We computed band gap, density and volume per atom with r2SCAN+rVV10 in VASP 6.6.1 for 15 crystals of space group P3m1 that contain sulfur, and the table gives the results.

| crystal | band gap (eV) | density (g/cm³) | volume per atom (Å³) |
|---|---|---|---|
| SiSeS | 1.0 | 3.86 | 19.9 |
| PtSeS | 0.3 | 8.46 | 20.0 |
| TaWSe2S2 | 0.0 | 8.08 | 20.1 |
| TaW2Se4S2 | 0.0 | 8.43 | 20.3 |
| NbWSe3S | 0.0 | 7.26 | 20.8 |
| AlAgSb2S5 | 0.0 | 4.78 | 20.8 |
| PtTeS | 0.0 | 9.36 | 21.0 |
| ZrWSe2S2 | 0.0 | 6.28 | 21.9 |
| Ga3InS4 | 1.7 | 4.14 | 22.7 |
| WPbSe2S2 | 0.0 | 7.46 | 22.7 |
| ZnCdSeS | 1.1 | 5.07 | 23.7 |
| NbWTe3S | 0.0 | 7.86 | 24.4 |
| Ga4TeSe2S | 1.0 | 4.91 | 25.2 |
| Al4TeSe2S | 1.0 | 3.45 | 25.6 |
| In4TeSe2S | 0.7 | 5.32 | 30.3 |

As a rule, crystals with a larger band gap here have a lower density, though not every pair follows it. The tendency does not hold for PtSeS compared with NbWSe3S. Although the band gap of PtSeS is larger, at 0.3 eV against 0.0 eV, its density of 8.46 g/cm³ is higher than the 7.26 g/cm³ of NbWSe3S. The same thing happens with In4TeSe2S and AlAgSb2S5. Here In4TeSe2S has the larger band gap, 0.7 eV against 0.0 eV, yet its density is higher: 5.32 g/cm³ for In4TeSe2S and 4.78 g/cm³ for AlAgSb2S5. Look at Al4TeSe2S 3.45 g/cm³, Ga4TeSe2S 4.91 g/cm³, In4TeSe2S 5.32 g/cm³: a single element moves down its group, and the density goes up every time. Averaged over the 6 crystals that contain tungsten, the density is 7.56 g/cm³, compared with 5.48 g/cm³ for the rest. At one end of the density range we find PtTeS with 9.36 g/cm³, and at the other end Al4TeSe2S with 3.45 g/cm³.